# Results for crystals that contain lanthanum: band gaps

Calculations with LDA in FLEUR gave the band gaps listed here for 10 crystals that contain lanthanum. Unlike the other columns, the mean atomic mass was fixed by the formula alone. Calculations of this kind do not tell whether every crystal here can be made. Some of them exist only on paper.

```
crystal	band gap (eV)	mean atomic mass (u)
LaLuAl2O6 (R32)	4.9	46.4
LaLuO3 (P3m1)	4.0	72.4
LaAlO3 (R-3c)	3.9	42.8
LaScO3 (P3m1)	3.5	46.4
LaAl2BiO6 (P4/mmm)	3.0	49.8
La2SO2 (P-3m1)	2.9	68.4
CsLaO2 (P4mm)	1.2	76.0
La2Sc2InN5 (C2/m)	0.3	55.3
LaLu3N4 (Pm-3m)	0.0	90.0
LaLuN2 (P4/mmm)	0.0	85.5
```

The mean band gap was 3.3 eV for the 7 crystals that contain oxygen, against 0.1 eV for the rest. Where the mean atomic mass was higher, the band gap was usually smaller. A counterexample was LaLuO3 compared with LaAl2BiO6. Its mean atomic mass of 72.4 u exceeded the 49.8 u of LaAl2BiO6, but its band gap of 4.0 eV was larger than the 3.0 eV of LaAl2BiO6.